**Table of distance to the site's neighbours and maximum gap near the Fermi level for point defects in crystals that contain oxygen**

The table lists distance to the site's neighbours and maximum gap near the Fermi level for 10 point defects in crystals that contain oxygen, calculated with r2SCAN in VASP 6.6.1.

```
crystal     crystal structure                      defect  mean distance to neighbours (Å)  max. gap near the Fermi level (eV)
CsHSO4                 P2_1/c   K-doped, cell of 28 atoms                            3.180                                6.35
SrO                 rock salt  Se-doped, cell of 32 atoms                            2.830                                3.49
KNO3                      R3m  Ba-doped, cell of 35 atoms                            2.790                                3.35
Al2Ga2SnO8               C2/m                    6.25% Cl                            2.469                                2.80
ZrO2                 P4_2/nmc  Ag-doped, cell of 24 atoms                            2.081                                3.21
NiMoO4                   P2/c   F-doped, cell of 24 atoms                            2.078                                1.07
MgZnO2                     Cm                    11.1% Cu                            1.986                                1.13
TiSi2GeO8                  Pm  Ga-doped, cell of 48 atoms                            1.942                                1.92
MgBi2O6              P4_2/mnm                      25% As                            1.861                                0.96
ZnO                  wurtzite                    12.5% Al                            1.800                                1.30
```

Across the table, the distance to the site's neighbours ranges from 1.800 Å for ZnO with 12.5% Al to 3.180 Å for K-doped CsHSO4. The table shows a tendency for the maximum gap near the Fermi level to be larger in crystals whose distance to the site's neighbours is larger. Against the trend, F-doped NiMoO4, although its distance to the site's neighbours (2.078 Å) is larger than that of Ga-doped TiSi2GeO8 (1.942 Å), has a maximum gap near the Fermi level of 1.07 eV, which is smaller than the 1.92 eV of Ga-doped TiSi2GeO8.